**Entropy at 298 K, heat capacity at 300 K and Grüneisen parameter for crystals that contain molybdenum**

The table below lists the entropy at 298 K, heat capacity at 300 K and Grüneisen parameter of 14 crystals that contain molybdenum. All values were calculated with PBEsol in Quantum ESPRESSO.

```
crystal,structure,entropy at 298 K (J/(K·mol of atoms)),isobaric heat capacity at 300 K (J/(K·mol of atoms)),Grüneisen parameter at 300 K
SrMoO4,I4_1/a,23,19,1.22
VMo3,Fm-3m,26,23,1.54
NbMo3,Fm-3m,28,24,1.55
NbMo,CsCl type,29,24,1.59
TaW2Mo,P4/mmm,32,24,1.60
MoSi2,I4/mmm,19,21,1.64
WMo,P4/nmm,31,24,1.67
WMo,CsCl type,30,24,1.67
Nb3Mo,Fm-3m,32,24,1.70
TiNbMo2,Heusler,31,24,1.71
V2MoB6,R-3m,12,16,1.76
WMoC2,P-3m1,17,19,1.81
Al2NiMo,Heusler,28,23,1.95
Nb2MoB6,R-3m,15,17,2.43
```

Crystals with a higher heat capacity at 300 K mostly have a higher entropy at 298 K as well. The trend is not followed by MoSi2 and SrMoO4. The heat capacity at 300 K of MoSi2 is higher (21 J/(K·mol of atoms), against 19 J/(K·mol of atoms) for SrMoO4), while the entropy at 298 K of MoSi2, at 19 J/(K·mol of atoms), is lower than the 23 J/(K·mol of atoms) of SrMoO4.